The following table gives calculated values of elastic constant C44 and estimated Vickers hardness for 10 crystals that contain gallium. All calculations used PBE+D3(BJ) and were run in CP2K.

```
crystal,C44 (GPa),estimated Vickers hardness (GPa)
AlGaIn2Sb4 (R3m),20.9,4
GaP (zinc blende),67.3,8
GaIn2N3 (I-4m2),88.6,9
Ga4SbPN2 (I-42m),59.3,5
Ga2In2Sb3As (R3m),22.3,3
GaInSb2 (R3m),21.1,4
Al2GaSb2As (P3m1),27.5,5
GaInSbAs (R3m),22.5,3
GaBSbAs (R3m),46.7,8
GaAlN2 (P-4m2),160.9,17
```

The mean estimated Vickers hardness is 5 GPa over the 7 crystals that contain antimony and 11 GPa over the rest. The estimated Vickers hardness and the elastic constant C44 tend to rise together: where the estimated Vickers hardness is higher, the elastic constant C44 is usually higher too.

Compare AlGaIn2Sb4 and Ga2In2Sb3As: the estimated Vickers hardness is 4 GPa for AlGaIn2Sb4 and 3 GPa for Ga2In2Sb3As, so AlGaIn2Sb4 has the higher estimated Vickers hardness. Its elastic constant C44, however, is lower: 20.9 GPa against 22.3 GPa. Likewise, GaInSb2 has a higher estimated Vickers hardness than GaInSbAs, 4 GPa against 3 GPa, while the elastic constant C44 of GaInSb2 is lower than that of GaInSbAs, 21.1 GPa against 22.5 GPa.